**Density of states near the Fermi level, outward shift of the neighbours, maximum shift of a host atom and defect formation energy across aluminium vacancies in crystals that contain ruthenium**

For 7 aluminium vacancies in crystals that contain ruthenium, we calculated the density of states near the Fermi level, outward shift of the neighbours, maximum shift of a host atom and defect formation energy with r2SCAN, using VASP, and collect the results here.

```
crystal	crystal structure	defect	DOS within 0.4 eV of the Fermi level (states/eV per atom)	mean outward shift of neighbours (Å)	max. shift of a host atom (Å)	defect formation energy (eV)
TiNbAl2Ru4	P4/mmm	Al vacancy (site 1 of 2), cell of 31 atoms	0.70	0.001	0.04	5.47
NbAlRu2	Heusler	Al vacancy, cell of 31 atoms	0.34	0.005	0.04	4.99
Al4NiRhRu2	Pmm2	Al vacancy (next to 6 Al, 2 Rh and 6 Ru), cell of 31 atoms	0.46	-0.014	0.07	4.55
Al3Ru2	I4/mmm	Al vacancy (next to 9 Al and 5 Ru), cell of 24 atoms	0.42	-0.031	0.20	3.28
Al4CuRu	R-3m	Al vacancy (4-fold site), cell of 23 atoms	0.42	-0.051	0.16	2.58
Al8Cu3Ru	C222	Al vacancy (next to 11 Al and 4 Cu), cell of 35 atoms	0.36	-0.007	0.12	1.03
Al4Ir2Ru2Mo	P3m1	Al vacancy (next to 1 Ir, 3 Mo and 6 Ru), cell of 35 atoms	0.59	-0.246	1.15	-0.02
```

In this set, the defect formation energy is highest for the Al vacancy in TiNbAl2Ru4 (5.47 eV) and lowest for the Al vacancy in Al4Ir2Ru2Mo (−0.02 eV). Across the table, defect formation energy and maximum shift of a host atom mostly move in opposite directions, a higher defect formation energy usually meaning a smaller maximum shift of a host atom. The Al vacancy in Al3Ru2 runs against this trend: its defect formation energy is higher than that of the Al vacancy in Al8Cu3Ru (3.28 eV against 1.03 eV), yet its maximum shift of a host atom, at 0.20 Å, is larger than the 0.12 Å of the Al vacancy in Al8Cu3Ru.